A comparison of estimated Vickers hardness, mean nearest-neighbour distance and Debye temperature among crystals of space group I-4m2

Using PET-OMAD-S+D3(BJ) calculations run in UPET 0.3.1, the estimated Vickers hardness, mean nearest-neighbour distance and Debye temperature were determined for 18 crystals of space group I-4m2. The results are shown below.

| crystal | estimated Vickers hardness (GPa) | mean nearest-neighbour distance (Å) | elastic Debye temperature (K) |
|---|---|---|---|
| AlGa2N3 | 15.69 | 1.9102 | 662.1 |
| B5SbAs2P2 | 16.08 | 2.0244 | 649.9 |
| Ga4InN5 | 12.75 | 1.9620 | 525.9 |
| Al5As2P3 | 5.89 | 2.3722 | 434.7 |
| AlGa2P3 | 6.63 | 2.3371 | 426.5 |
| Al5SbAs2P2 | 5.29 | 2.4189 | 374.4 |
| Ga4InP5 | 6.16 | 2.3560 | 367.6 |
| AlGa2As2N | 6.42 | 2.2247 | 367.2 |
| Al2BSbAs2 | 5.59 | 2.3300 | 347.4 |
| AlGa2As3 | 5.59 | 2.4298 | 324.8 |
| Al2BSb2As | 5.40 | 2.3780 | 323.7 |
| Al2GaSbAs2 | 4.87 | 2.4784 | 306.2 |
| Al2GaSb2As | 4.56 | 2.5395 | 283.4 |
| Al2InSbAs2 | 4.34 | 2.5152 | 277.7 |
| Al2InSb2As | 3.50 | 2.5802 | 240.4 |
| Ga4InSb3As2 | 3.82 | 2.5412 | 234.9 |
| In5SbAs2P2 | 3.70 | 2.5903 | 233.4 |
| Ga4InSb5 | 3.61 | 2.6351 | 220.5 |

The mean nearest-neighbour distance ranges from 1.9102 Å for AlGa2N3 to 2.6351 Å for Ga4InSb5. Sorting the crystals by mean nearest-neighbour distance reveals a general tendency for the estimated Vickers hardness to be lower where the mean nearest-neighbour distance is larger. The trend does not hold for every pair. For Ga4InP5 the mean nearest-neighbour distance is 2.3560 Å, larger than the 2.3300 Å of Al2BSbAs2, but the estimated Vickers hardness of Ga4InP5 is 6.16 GPa, which is higher than the 5.59 GPa found for Al2BSbAs2. The mean nearest-neighbour distance increases monotonically along AlGa2N3 1.9102 Å, AlGa2P3 2.3371 Å, AlGa2As3 2.4298 Å, in which one element is replaced by the next heavier member of its group.